Computed mean nearest-neighbour distance and band gap for crystals that contain zinc

Below are TPSS values of mean nearest-neighbour distance and band gap for 13 crystals that contain zinc, all calculated with VASP.

```
crystal                mean nearest-neighbour distance (Å)  band gap (eV)
ZnSe (rock salt)                                      2.66           0.00
SrCaZn5Ni5 (Cmm2)                                     2.54           0.00
ZnTe (zinc blende)                                    2.65           1.42
ZnSnN2 (P3m1)                                         2.06           0.00
ZnSiN2 (R-3m)                                         1.99           2.42
ZnCd5Te6 (R3)                                         2.78           0.90
LiZnSb (half-Heusler)                                 2.75           0.85
Zn2TeS (R3m)                                          2.42           0.49
ZnCd4Se5 (R3m)                                        2.61           0.73
ZnCdTe2 (P3m1)                                        2.72           0.86
ZnSnN2 (R-3m)                                         2.24           0.48
ZnPt3 (Cu3Au type)                                    2.76           0.00
CaZn2Sb2 (P-3m1)                                      2.80           0.00
```

Compared across the table, mean nearest-neighbour distance and band gap follow no evident pattern. ZnSe and ZnTe have nearly the same mean nearest-neighbour distance, 2.66 Å and 2.65 Å, but their band gap differs clearly, 0.00 eV against 1.42 eV.